**Calculated ionisation energy, surface energy and mean nearest-neighbour distance of films that contain antimony**

This table gives 17 films that contain antimony and their ionisation energy, surface energy and mean nearest-neighbour distance. All values come from PBE calculations run in VASP 6.6.1.

| crystal | crystal structure | film | ionisation energy (eV) | surface energy (J/m²) | mean nearest-neighbour distance (Å) |
|---|---|---|---|---|---|
| ZrCoSb(110) | half-Heusler | 10.8 Å | 3.954 | 1.70 | 2.5500 |
| Li2TaSbO6(11-20) | R-3 | 7.8 Å | 7.152 | 1.32 | 1.9290 |
| PbSb2O6(11-20) | P-31m | 10.8 Å | 7.208 | 0.92 | 2.0337 |
| AlGaSbAs(11-20) | R3m | 6.3 Å | 4.929 | 0.55 | 2.5295 |
| Al3Ga2Sb4As(11-20) | R3m | 6.5 Å | 4.864 | 0.53 | 2.6226 |
| Al4InSb5(100) | Imm2 | 8.9 Å | 4.819 | 0.50 | 2.7017 |
| Al3Ga3Sb3As2P(10-10) | P31m | 6.3 Å | 5.028 | 0.49 | 2.4985 |
| Al4GaSbAs4(11-20) | R3m | 4.1 Å | 5.440 | 0.48 | 2.4457 |
| Ga2SbP(100) | Pmn2_1 | 6.2 Å | 5.206 | 0.44 | 2.4403 |
| Ga2In3Sb2As3(11-20) | R3m | 6.6 Å | 4.826 | 0.42 | 2.6164 |
| Al2In3SbAs4(11-20) | R3m | 8.6 Å | 4.938 | 0.41 | 2.5762 |
| Li3Sb(0001) | P6_3/mmc | 8.3 Å | 3.136 | 0.35 | 2.6623 |
| Ga2InSbAs2(11-20) | P3m1 | 8.5 Å | 4.769 | 0.33 | 2.5597 |
| Sn2SbCl(11-20) | R-3m | 4.5 Å | 4.389 | 0.22 | 2.8277 |
| CdSb2(100) | Pna2_1 | 11.3 Å | 4.399 | 0.19 | 2.8303 |
| Bi2Sb2Te3Se3(010) | Cm | 4.2 Å | 5.095 | 0.15 | 2.6995 |
| Sn2Sb2Se5(010) | Cm | 5.9 Å | 4.798 | 0.05 | 2.6557 |

The lowest ionisation energy is found for Li3Sb(0001), with 3.136 eV. The highest is found for PbSb2O6(11-20), with 7.208 eV. Most crystals with a higher ionisation energy show a smaller mean nearest-neighbour distance. The tendency does not hold for Bi2Sb2Te3Se3(010) and ZrCoSb(110). The ionisation energy of Bi2Sb2Te3Se3(010) is higher: 5.095 eV against 3.954 eV. But its mean nearest-neighbour distance is larger: 2.6995 Å against 2.5500 Å.